The table below lists the density of states near the Fermi level and substitution energy of 12 point defects in crystals that contain copper. All values were calculated with PBE in VASP.

\begin{tabular}{lrrrr}
\hline
crystal & crystal structure & defect & DOS within 0.4 eV of the Fermi level (states/eV per atom) & substitution energy (eV) \\
\hline
TiAl4Cu & P4/nmm & V-doped, cell of 24 atoms & 0.67 & 0.4 \\
SrCaCu2Sb2 & P-3m1 & Pb-doped, cell of 24 atoms & 0.20 & 1.7 \\
BaZnCuAs2 & I-4m2 & Cs-doped, cell of 25 atoms & 0.45 & 2.1 \\
MgCu2 & cubic Laves & Li-doped, cell of 24 atoms & 0.38 & 0.2 \\
Cu4SbAs & P4mm & Ge-doped, +2.25\% biaxial strain in the (001) plane, cell of 24 atoms & 0.33 & 0.1 \\
Cu & fcc & Pt-doped, cell of 27 atoms & 0.28 & -0.7 \\
SrCu2O3 & Pmmn & Lu-doped, cell of 48 atoms & 0.32 & -1.3 \\
La2CuO4 & Cmce & Ag-doped, cell of 28 atoms & 0.14 & 1.5 \\
AlCu6Ir & P4/mmm & Ni-doped, cell of 32 atoms & 0.37 & -0.2 \\
CuAu4 & R-3m & Pt-doped, cell of 35 atoms & 0.31 & 0.1 \\
CoCuSi4 & R-3m & Ag-doped, cell of 24 atoms & 0.29 & 1.3 \\
AlCu3Ag3Sn & Pm & Zn-doped, cell of 32 atoms & 0.28 & -0.2 \\
\hline
\end{tabular}

The density of states near the Fermi level and the substitution energy show no clear connection in these results. Of all the crystals in the table, V-doped TiAl4Cu has the highest density of states near the Fermi level, at 0.67 states/eV per atom, and Ag-doped La2CuO4 has the lowest density of states near the Fermi level, at 0.14 states/eV per atom. On average, the density of states near the Fermi level is 0.44 states/eV per atom for the 3 crystals that contain aluminium and 0.30 states/eV per atom for all the others. The defect energies below assume that atoms are exchanged with the pure elements. The defects themselves are neutral.